For 6 films that contain silicon, we calculated the work function, density of states near the Fermi level and surface energy with PBEsol in VASP, and the results are gathered in the table below.

```
crystal         crystal structure    film  work function (eV)  DOS within 0.2 eV of the Fermi level (states/eV per atom)  surface energy (J/m²)
CoWSi(100)                   Pnma   6.0 Å                 4.6                                                      0.713                   3.44
TiCoSi(100)                  Pnma  12.1 Å                 4.9                                                      0.918                   2.95
ThFe2SiC(100)                Cmcm   7.7 Å                 4.1                                                      0.851                   2.53
TiTaSi3Ge(100)                 C2   4.2 Å                 4.4                                                      0.467                   1.74
CaSi2(11-20)                 R-3m   5.7 Å                 2.8                                                      0.421                   1.12
Li2Si(11-20)                 R-3m   8.6 Å                 3.3                                                      0.206                   0.65
```

There is a general tendency for the surface energy to be higher in crystals whose work function is larger. An exception appears with TiCoSi(100) and CoWSi(100). The surface energy of TiCoSi(100) is lower (2.95 J/m², against 3.44 J/m² for CoWSi(100)), even though TiCoSi(100) has the larger work function (4.9 eV, against 4.6 eV).